The following table presents calculated values of the maximum atomic spin moment, maximum atomic orbital moment and band gap for 8 crystals of four elements. The calculations were performed in VASP 6.6.1 with PBEsol+SOC. The crystal structures used in these calculations had previously been relaxed with HSE06.

| crystal | structure | max. spin moment of an atom (μB) | max. orbital moment of an atom (μB) | band gap (eV) |
|---|---|---|---|---|
| CoAg2SiTe4 | I-4 | 2.053 | 0.191 | 0.00 |
| InCoAgSe3 | Cm | 2.201 | 0.183 | 0.00 |
| HfVSn2O8 | Immm | 0.949 | 0.037 | 0.00 |
| Ba2LaRuO6 | R-3 | 1.927 | 0.032 | 0.15 |
| SrMnWO6 | P312 | 2.697 | 0.023 | 1.54 |
| SrMnTeO6 | P312 | 2.675 | 0.022 | 1.17 |
| SrMnSO6 | P312 | 2.634 | 0.019 | 0.83 |
| La2InFeO6 | R-3 | 3.954 | 0.018 | 0.35 |

On the whole, the maximum atomic spin moment is larger where the band gap is larger. The tendency does not hold for Ba2LaRuO6 and InCoAgSe3. The band gap is 0.15 eV for Ba2LaRuO6 and 0.00 eV for InCoAgSe3, but the maximum atomic spin moment of Ba2LaRuO6, 1.927 μB, is smaller than the 2.201 μB of InCoAgSe3.

Whether each of these crystals can actually be prepared is not determined by calculations of this type, and several exist only on paper.